The table lists the formation energy, minimum direct gap and lattice parameter a of 7 crystals of space group P-3m1. The values were calculated with mBEEF in VASP. Unlike the other values, the mean atomic mass follows directly from the formula.

```
crystal    mean atomic mass (u)  formation energy (eV/atom)  minimum direct gap (eV)   a (Å)
Ba2MgS3                   65.86                     -1.9983                     3.22  4.2508
Ca2NiPtO6                 42.99                     -1.7590                     1.48  5.2782
Sr2MgS3                   49.29                     -2.0680                     4.01  4.0876
Sr2NiPtO6                 52.50                     -1.8371                     1.35  5.4683
Sn2PbTe3                 137.90                     -0.2916                     0.30  4.5229
MgPb2S3                   89.15                     -0.8350                     1.44  4.0200
SrCa2As2                  63.52                     -1.3140                     2.53  4.8335
```

Sr2MgS3 has the largest minimum direct gap in the table (4.01 eV). The smallest belongs to Sn2PbTe3 (0.30 eV). Crystals with a higher formation energy mostly have a smaller minimum direct gap. The tendency does not hold for SrCa2As2 and Sr2NiPtO6. The formation energy of SrCa2As2 is higher: -1.3140 eV/atom against -1.8371 eV/atom. But its minimum direct gap is larger: 2.53 eV against 1.35 eV. The table holds 3 crystals that contain sulfur. The mean minimum direct gap is 2.89 eV for these and 1.42 eV for the rest.